Crystals of the Cu3Au type, calculated density and mean nearest-neighbour distance

This table holds calculated density and mean nearest-neighbour distance for 18 crystals of the Cu3Au type. The calculations used PBEsol and were run in Quantum ESPRESSO. The mean atomic mass needs no calculation. It is fixed by the formula.

| crystal | mean atomic mass (u) | density (g/cm³) | mean nearest-neighbour distance (Å) |
|---|---|---|---|
| Mn3Fe | 55.2 | 8.968 | 2.44 |
| Ni3Si | 51.0 | 8.180 | 2.45 |
| Cr3Ge | 57.2 | 8.019 | 2.56 |
| Cu3Ir | 95.7 | 13.191 | 2.57 |
| Al3Ni | 34.9 | 4.197 | 2.69 |
| PtRh3 | 126.0 | 15.070 | 2.70 |
| ZnAg3 | 97.2 | 10.106 | 2.83 |
| Au3Rh | 173.5 | 17.934 | 2.83 |
| Al3In | 48.9 | 4.362 | 2.98 |
| ZrHg3 | 173.2 | 13.842 | 3.09 |
| AuSn3 | 138.3 | 9.733 | 3.22 |
| CaSn3 | 99.1 | 6.407 | 3.31 |
| AgPb3 | 182.4 | 11.447 | 3.34 |
| AlPb3 | 162.1 | 9.795 | 3.39 |
| La3Zn | 120.5 | 6.987 | 3.43 |
| La3Sn | 133.9 | 7.354 | 3.50 |
| La3In | 132.9 | 7.214 | 3.51 |
| SrLi3 | 27.1 | 1.461 | 3.52 |

Where the mean atomic mass is higher, the density is mostly higher too. The tendency does not hold for La3Sn and Cu3Ir. Here La3Sn has the higher mean atomic mass, 133.9 u against 95.7 u, but a lower density, 7.354 g/cm³ against 13.191 g/cm³.

Density equals mean atomic mass over volume per atom. For La3Sn the mass is larger, but the volume per atom is also larger: 30.2 Å³ compared with 12.0 Å³ for Cu3Ir. The volume wins, so La3Sn is less dense. The same happens for CaSn3 and Ni3Si. Of the two, CaSn3 has the higher mean atomic mass (99.1 u vs. 51.0 u). Its density is still lower (6.407 g/cm³ vs. 8.180 g/cm³). The volume per atom of CaSn3 is 25.7 Å³, against 10.4 Å³ for Ni3Si. This explains why CaSn3 is less dense despite its heavier atoms. Density is mean atomic mass over volume per atom. Au3Rh and SrLi3 mark the two ends of the density range. The value is 17.934 g/cm³ for Au3Rh and 1.461 g/cm³ for SrLi3.